Density and minimum direct gap of crystals of three elements

Listed here are 11 crystals of three elements with their density and minimum direct gap, calculated at the optB86b-vdW level using VASP.

```
crystal,density (g/cm³),minimum direct gap (eV)
Sc3Ga2N5 (I4/mmm),5.34,0.2
Pb3Se2S (P-3m1),7.95,0.4
GaInSe2 (P-6m2),5.20,0.4
Sn2Se3S (Pm),5.52,0.7
TiSnBr6 (Fm-3m),3.38,1.3
AlGa3P4 (P3m1),3.64,1.4
AlInP2 (R3m),3.65,1.5
MoSeS (P-3m1),5.97,1.6
SiSn3C4 (P-43m),6.12,1.7
Li6AsP (P-6m2),2.01,2.1
La2SO2 (P-3m1),5.80,3.2
```

No clear trend links the minimum direct gaps in the table to the densities.